Using VASP with PBE, the density, formation energy, degree of spin polarisation near the Fermi level and mean nearest-neighbour distance were calculated for 8 crystals that contain iron, and the results are collected in the table below.

```
crystal,structure,density (g/cm³),formation energy (eV/atom),degree of spin polarisation (%),mean nearest-neighbour distance (Å)
FeCoPt,P3m1,13.02,-0.014,68.03,2.5093
Ga2Fe3Ag3,Pmmm,8.78,0.153,44.62,2.6609
MnFe2Co,P4/mmm,8.26,0.043,22.27,2.4497
Fe2Co,Fmmm,8.22,-0.017,41.34,2.4490
Fe4Co,R-3m,8.11,-0.033,5.96,2.4541
FeAs,NiAs type,7.68,-0.133,36.28,2.4380
InFeNiO4,R3m,5.83,-1.124,14.29,2.0017
FeGe,zinc blende,5.36,0.772,71.45,2.3476
```

- Looking at the degree of spin polarisation near the Fermi level, the two ends of the range are FeGe with 71.45 % and Fe4Co with 5.96 %.
- As a rough trend, the degree of spin polarisation near the Fermi level is higher for crystals whose formation energy is higher.
- MnFe2Co and Fe2Co go against this tendency. MnFe2Co has the higher formation energy of the two (0.043 eV/atom against -0.017 eV/atom), but its degree of spin polarisation near the Fermi level (22.27 %) is lower than that of Fe2Co (41.34 %).